## Maximum gap near the Fermi level and maximum atomic spin moment of point defects in crystals that contain oxygen

This table gathers calculated values of maximum gap near the Fermi level and maximum atomic spin moment for 7 point defects in crystals that contain oxygen. The calculations used PBEsol and were run in CP2K 2026.2. The crystal structures were relaxed beforehand with r2SCAN.

```
crystal   crystal structure                                            defect  max. gap near the Fermi level (eV)  max. spin moment of an atom (μB)
HfTiO4                I-4m2                      Hf vacancy, cell of 29 atoms                                2.15                              1.31
Y2TaNbO8                 C2  Nb-on-Y antisite (site 2 of 2), cell of 24 atoms                                2.75                              1.77
SiO2                 rutile                        Au-doped, cell of 48 atoms                                2.80                              0.42
Ta2O5                  Pbam                        Zr-doped, cell of 28 atoms                                3.03                              0.20
ScNbO4                 P2/c                        Ca-doped, cell of 24 atoms                                3.48                              0.11
ZrSiO4             I4_1/amd                        Ta-doped, cell of 48 atoms                                3.99                              0.92
LaNbO4               I4_1/a                        Hf-doped, cell of 48 atoms                                4.01                              0.12
```

Hf-doped LaNbO4 shows the largest maximum gap near the Fermi level in the table, at 4.01 eV, while the Hf vacancy in HfTiO4 shows the smallest, at 2.15 eV. Crystals with a larger maximum atomic spin moment tend to have a smaller maximum gap near the Fermi level. An exception appears for Ta-doped ZrSiO4 and Zr-doped Ta2O5, where Ta-doped ZrSiO4 has the larger maximum atomic spin moment (0.92 μB against 0.20 μB) but a larger maximum gap near the Fermi level (3.99 eV against 3.03 eV).